The following data cover 12 point defects in crystals that contain oxygen. For each crystal they give the maximum shift of a host atom and gap between filled and empty levels, calculated with PBEsol in VASP.

```
crystal,crystal structure,defect,max. shift of a host atom (Å),gap between filled and empty levels (eV)
ZrHfTi2O8,Pm,"O vacancy (site 4 of 8), cell of 23 atoms",0.20,0.04
HfTiO4,C2/m,"Hf-on-Ti antisite, cell of 36 atoms",0.10,2.87
Li2TaNbO6,R3,"Ta-on-Li antisite (site 2 of 2), cell of 40 atoms",0.18,0.10
TiGe2SnO8,Cmmm,"Sn-on-Ge antisite, cell of 24 atoms",0.15,1.85
Al2O3,C2/m,"Al vacancy (4-fold site), cell of 29 atoms",0.14,0.12
SiPb6O8,P6_3mc,"Si-on-Pb antisite (site 1 of 2), cell of 30 atoms",0.40,1.35
NaMnO2,P-1,"Mn vacancy, cell of 31 atoms",0.56,0.00
LuYTa2O8,C2,"Lu interstitial, cell of 25 atoms",0.35,0.00
AlGaIn2O6,R3,"Ga-on-In antisite (site 2 of 2), cell of 40 atoms",0.16,2.13
CuScO2,R-3m,"Li interstitial, cell of 29 atoms",0.48,0.00
Ag5IO6,R-3c,"H interstitial, cell of 25 atoms",0.37,0.00
WO3,P4/nmm,"O vacancy (next to 2 W), cell of 31 atoms",0.17,0.00
```

The Mn vacancy in NaMnO2 shows the largest maximum shift of a host atom in the table, with 0.56 Å. The Hf-on-Ti antisite in HfTiO4 lies at the other end, with 0.10 Å. In most cases, a larger maximum shift of a host atom goes with a smaller gap between filled and empty levels. The Si-on-Pb antisite in SiPb6O8 runs against this tendency when compared with the O vacancy in WO3. Its maximum shift of a host atom is larger, with 0.40 Å as opposed to 0.17 Å. Its gap between filled and empty levels, however, is larger, with 1.35 eV as opposed to 0.00 eV. Averaged over the 3 crystals that contain titanium, the maximum shift of a host atom is 0.15 Å. For the rest of the table the mean is 0.31 Å.